Below are PBEsol values of entropy at 298 K and density of states near the Fermi level for 15 crystals that contain gold, all calculated with VASP.

| crystal | structure | entropy at 298 K (J/(K·mol of atoms)) | DOS within 0.2 eV of the Fermi level (states/eV per atom) |
|---|---|---|---|
| InAu2 | I4/mmm | 50 | 0.32 |
| HfAu2 | I4/mmm | 44 | 0.48 |
| Au3Pt | Cu3Au type | 45 | 0.47 |
| AlGaAu | half-Heusler | 35 | 0.29 |
| SrAu2Si2 | I4/mmm | 38 | 0.31 |
| AgAu3 | Cu3Au type | 46 | 0.26 |
| InAg2Au | P-3m1 | 48 | 0.30 |
| NaAu2 | cubic Laves | 44 | 0.23 |
| ScInAu2 | Heusler | 47 | 0.45 |
| ZnAu | CsCl type | 47 | 0.23 |
| HfInAu2 | Heusler | 49 | 0.31 |
| Cu2Au | cubic Laves | 40 | 0.34 |
| CaAuSb | half-Heusler | 42 | 0.08 |
| Au2Sn | I4/mmm | 52 | 0.26 |
| InAuPd2 | P-3m1 | 42 | 0.45 |

AlGaAu sits at the bottom of the entropy at 298 K range with 35 J/(K·mol of atoms), and Au2Sn at the top with 52 J/(K·mol of atoms). Within these crystals, the density of states near the Fermi level gives little guide to the entropy at 298 K.